Crystals of space group P-6m2 compared by transverse speed of sound, basal-plane product of resistivity and mean free path and longitudinal speed of sound

For 7 crystals of space group P-6m2, transverse speed of sound, basal-plane product of resistivity and mean free path and longitudinal speed of sound were calculated with PBE, using VASP 6.6.1. The results are collected below.

```
crystal  transverse speed of sound (km/s)  basal-plane product of resistivity and mean free path (×10⁻¹⁶ Ω m²)  longitudinal speed of sound (km/s)
TiMoN2                              5.432                                                                  9.5                                 9.1
HfMoN2                              3.994                                                                  8.2                                 6.8
ZrHfN2                              3.826                                                                 27.7                                 6.6
ZrWC2                               3.720                                                                 37.7                                 6.7
TaNbP2                              3.715                                                                 58.2                                 6.4
TaInO2                              2.389                                                                 11.0                                 4.2
AgSn3                               1.077                                                                  8.9                                 2.9
```

Basal-plane product of resistivity and mean free path and transverse speed of sound do not appear to be linked in any clear way here. At 58.2 ×10⁻¹⁶ Ω m², the basal-plane product of resistivity and mean free path of TaNbP2 is the largest in the table. At 8.2 ×10⁻¹⁶ Ω m², that of HfMoN2 is the smallest.